**Calculated surface energy and mean nearest-neighbour distance: films that contain zirconium**

This table gives calculated values of the surface energy and mean nearest-neighbour distance for 15 films that contain zirconium. All values come from MACE-MPA-0 calculations run in MACE.

```
crystal,crystal structure,film,surface energy (J/m²),mean nearest-neighbour distance (Å)
ZrTa2C3(010),Pmmn,9.1 Å,1.94,2.191
ZrO2(010),P2_1/c,13.1 Å,2.11,2.071
Zr2Ga(101),I4/mcm,4.2 Å,1.61,2.852
ZrRuP(10-10),P-62m,11.1 Å,1.99,2.521
Zr3Ru2MoSi3(010),Amm2,17.7 Å,2.32,2.574
ZrHf3N4(100),Imm2,7.9 Å,2.12,2.173
ZrVSe4(010),Pc,19.0 Å,0.57,2.567
ZrSO(100),P4/nmm,10.7 Å,0.73,2.309
SrZrO2(11-20),R3m,7.3 Å,0.46,2.119
Zr2CuOs(110),P4/mmm,9.2 Å,1.57,2.742
BaCaZr2O6(100),Imm2,8.9 Å,1.04,2.136
ZrTiN(100),Pmn2_1,7.9 Å,2.11,2.074
Zr2Si(101),I4/mcm,8.2 Å,1.89,2.713
ZrSi(001),Pnma,5.3 Å,2.22,2.550
Zr3HfO8(001),Immm,3.5 Å,1.59,2.067
```

The mean nearest-neighbour distance ranges from 2.067 Å for Zr3HfO8(001) to 2.852 Å for Zr2Ga(101). No clear connection between the mean nearest-neighbour distance and the surface energy can be seen in this table. ZrVSe4(010) (mean nearest-neighbour distance 2.567 Å, surface energy 0.57 J/m²) and ZrSi(001) (mean nearest-neighbour distance 2.550 Å, surface energy 2.22 J/m²) show that two crystals with nearly equal mean nearest-neighbour distance can differ clearly in surface energy.